Below are the lattice parameter c, mean nearest-neighbour distance and formation energy of 7 crystals of space group P6/mmm. They were calculated with optB88-vdW. The program was VASP.

| crystal | c (Å) | mean nearest-neighbour distance (Å) | formation energy (eV/atom) |
|---|---|---|---|
| LaPt5 | 4.449 | 2.80 | -0.785 |
| KIn9Co2 | 4.272 | 2.82 | -0.080 |
| KMg9Co2 | 4.068 | 2.75 | 0.065 |
| LaNi5 | 3.969 | 2.52 | -0.323 |
| KGa9Co2 | 3.864 | 2.55 | -0.248 |
| KAl9Co2 | 3.857 | 2.52 | -0.374 |
| KZn9Co2 | 3.759 | 2.53 | 0.019 |

No crystal in the table has a formation energy above that of KMg9Co2, which is 0.065 eV/atom. None has a formation energy below that of LaPt5, which is -0.785 eV/atom. The lattice parameter c does not follow the formation energy in any clear way here.